## Calculated maximum gap near the Fermi level, distance to the site's neighbours and substitution energy for point defects in crystals that contain oxygen

What follows are calculated maximum gap near the Fermi level, distance to the site's neighbours and substitution energy for 6 point defects in crystals that contain oxygen. I did the calculations in the unnamed code at the PBE level.

```
crystal  crystal structure                                                              defect  max. gap near the Fermi level (eV)  mean distance to neighbours (Å)  substitution energy (eV)
InCuO2                R-3m                                          Co-doped, cell of 28 atoms                                0.29                           2.0934                     2.260
InBO3                 R-3c                                          Hg-doped, cell of 40 atoms                                1.62                           2.0311                     9.448
BaTiO3                Cmm2  N-doped, +2.4% biaxial strain in the (110) plane, cell of 30 atoms                                0.90                           2.0429                     4.923
Na3VO4               I-42m                                          Sn-doped, cell of 32 atoms                                3.36                           1.9779                     6.884
ScB3O6                  C2                                          Mg-doped, cell of 40 atoms                                4.51                           2.2348                     4.330
CdSO4               Pmn2_1                                          Ag-doped, cell of 24 atoms                                2.48                           2.4250                     2.959
```

There is a loose tendency for crystals with a larger distance to the site's neighbours to have a lower substitution energy. Compare Hg-doped InBO3 with Sn-doped Na3VO4. The distance to the site's neighbours of Hg-doped InBO3 is 2.0311 Å, that of Sn-doped Na3VO4 1.9779 Å, but the substitution energy of Hg-doped InBO3, 9.448 eV, is higher than that of Sn-doped Na3VO4, 6.884 eV. Take Hg-doped InBO3 and N-doped BaTiO3: the distance to the site's neighbours hardly differs (2.0311 Å against 2.0429 Å), while the substitution energy goes from 9.448 eV to 4.923 eV. The spread in distance to the site's neighbours is set by Ag-doped CdSO4, at 2.4250 Å, and Sn-doped Na3VO4, at 1.9779 Å.

I treated the defects as neutral and took the pure elements as the source and sink of exchanged atoms.